Computed density and volume per atom for crystals of space group P-6m2

For 19 crystals of space group P-6m2, we calculated the density and volume per atom with r2SCAN, using VASP, and the results are collected in the table below.

```
crystal     density (g/cm³)  volume per atom (Å³)
Ta6VSiC4               12.8                13.097
NbCo4W                 11.8                12.053
W3Mo5N8                11.8                10.085
TaNb4C5                 8.8                11.588
Ru3Si2                  8.2                14.616
Al3Cu12Sn               7.9                12.587
TiMo2N3                 7.8                 9.956
Ag2BC                   7.4                13.355
InCuSn2                 7.3                23.614
MgMn6Ge5Sn              7.1                15.012
RbHgCO3F                5.6                15.385
GeSn                    5.5                28.774
Y4As2Te3                5.1                31.920
Y4As2Se3                4.9                27.813
Y2Te2S                  4.5                34.009
Y4As2S3                 4.3                25.596
Sc2AlP3                 3.2                18.329
SnSiO4                  2.6                22.274
Mg14AlSb                2.3                21.989
```

The largest volume per atom in the table belongs to Y2Te2S (34.009 Å³), and the smallest belongs to TiMo2N3 (9.956 Å³). There is a broad tendency for the density to be lower in crystals whose volume per atom is larger. The trend does not hold for Y4As2Te3 and Mg14AlSb. Although the volume per atom of Y4As2Te3, 31.920 Å³, is larger than that of Mg14AlSb, 21.989 Å³, its density is higher, at 5.1 g/cm³ against 2.3 g/cm³. Although Y4As2Te3 has the larger volume per atom, it is the denser of the two, because its atoms are heavier on average, at 98.70 u against 30.56 u for Mg14AlSb. With an almost equal volume per atom, 13.097 Å³ for Ta6VSiC4 and 13.355 Å³ for Ag2BC, the two crystals still differ clearly in their density: 12.8 g/cm³ against 7.4 g/cm³.